# Calculated maximum atomic spin moments for crystals that contain sulfur

For 15 crystals that contain sulfur the table gives maximum atomic spin moments. The numbers were calculated with r2SCAN, run in VASP. Before these calculations, the structures had been relaxed with LDA. No calculation is needed for the mean atomic mass, since the formula fixes it.

| crystal | structure | mean atomic mass (u) | max. spin moment of an atom (μB) |
|---|---|---|---|
| Ce2SnS5 | Pbam | 70 | 0.828 |
| NaTiSeS | Pmm2 | 45 | 0.919 |
| LiFeS2 | P-3m1 | 32 | 1.075 |
| TiVPb2S6 | Pmm2 | 71 | 1.112 |
| TaVS5 | Pmm2 | 56 | 1.128 |
| HfTaV2S8 | P2/m | 60 | 1.442 |
| SrMnSO2 | P4/mmm | 41 | 2.749 |
| BaMnSO2 | P4/mmm | 51 | 2.790 |
| NaErS2 | R-3m | 64 | 2.919 |
| LiCrS2 | P-3m1 | 31 | 2.928 |
| SrFeSO2 | P4/mmm | 42 | 3.183 |
| Cs2GaFeS4 | C2 | 65 | 3.626 |
| MnCd4S5 | R3m | 66 | 4.384 |
| NaSmS2 | R-3m | 59 | 4.938 |
| NaGdS2 | R-3m | 61 | 6.764 |

The maximum atomic spin moment spans from Ce2SnS5, at 0.828 μB, to NaGdS2, at 6.764 μB. There is no clear pattern between maximum atomic spin moment and mean atomic mass across these crystals. NaErS2 and LiCrS2 have nearly the same maximum atomic spin moment, 2.919 μB and 2.928 μB, but clearly different mean atomic masses, 64 u and 31 u.